Listed are 7 crystals of space group C2/m with their effective electron mass, effective hole mass and band gap, all computed at the PBEsol level in VASP 6.6.1.

| crystal | electron mass (mₑ) | hole mass (mₑ) | band gap (eV) |
|---|---|---|---|
| Mg3Zn2Se5 | 0.257 | 0.40 | 0.38 |
| YGaInN3 | 0.113 | 0.66 | 0.63 |
| BiS2 | 0.346 | 0.30 | 0.90 |
| Ba2LaAg5Se6 | 0.538 | 0.46 | 1.10 |
| Zn3As2S2Cl8 | 1.616 | 2.12 | 2.40 |
| Zr2Al2O7 | 1.109 | 1.62 | 3.53 |
| Ga2Si2O7 | 0.372 | 1.54 | 3.65 |

Zn3As2S2Cl8 has the largest effective electron mass in the table (1.616 mₑ), YGaInN3 the smallest effective electron mass (0.113 mₑ). Band gap and effective electron mass tend to rise together: a larger band gap mostly means a larger effective electron mass. Ga2Si2O7 is an exception: its band gap is larger than that of Zn3As2S2Cl8 (3.65 eV against 2.40 eV), yet its effective electron mass is smaller (0.372 mₑ against 1.616 mₑ).